# A table of crystals that contain tin and their density of states at the Fermi level, volume per atom and formation energy

This table collects 11 crystals that contain tin together with their density of states at the Fermi level, volume per atom and formation energy. The values come from calculations with r2SCAN, run in the unnamed plane-wave code. The mean atomic mass only depends on which atoms are in the formula, so it is not part of the calculated results.

```
crystal  structure  mean atomic mass (u)  DOS at the Fermi level (states/eV per atom)  volume per atom (Å³)  formation energy (eV/atom)
GeSn3         P3m1                   107                                        0.045                32.060                      0.0590
MoSn2       I4/mmm                   111                                        0.095                19.450                      0.1630
Ga2HgSn         Cm                   115                                        0.408                22.513                      0.1364
Sn9Pb           C2                   128                                        0.413                28.084                      0.1192
ZrSiSnC       P3m1                    63                                        0.437                19.186                      0.5386
Ni6Sn2B      P-62m                    67                                        0.456                12.296                     -0.1286
SiSn     rock salt                    73                                        0.512                22.151                      0.4370
Ni2CuSn    Heusler                    75                                        0.517                12.945                     -0.0932
Ni2PdSn    Heusler                    86                                        0.555                13.743                     -0.1803
HfSiSnC       P3m1                    84                                        0.557                18.854                      0.5972
Ti2NiSn       Ama2                    68                                        0.831                16.288                     -0.2536
```

The highest density of states at the Fermi level belongs to Ti2NiSn (0.831 states/eV per atom), and the lowest to GeSn3 (0.045 states/eV per atom). There is a tendency here: a larger volume per atom usually goes along with a lower density of states at the Fermi level.

Here is one case that does not fit: the volume per atom is 18.854 Å³ for HfSiSnC and 12.296 Å³ for Ni6Sn2B, while the density of states at the Fermi level is 0.557 states/eV per atom for HfSiSnC and 0.456 states/eV per atom for Ni6Sn2B, so HfSiSnC has the higher density of states at the Fermi level of the two. MoSn2 and ZrSiSnC are close in volume per atom, 19.450 Å³ against 19.186 Å³, yet they differ clearly in density of states at the Fermi level, 0.095 states/eV per atom against 0.437 states/eV per atom.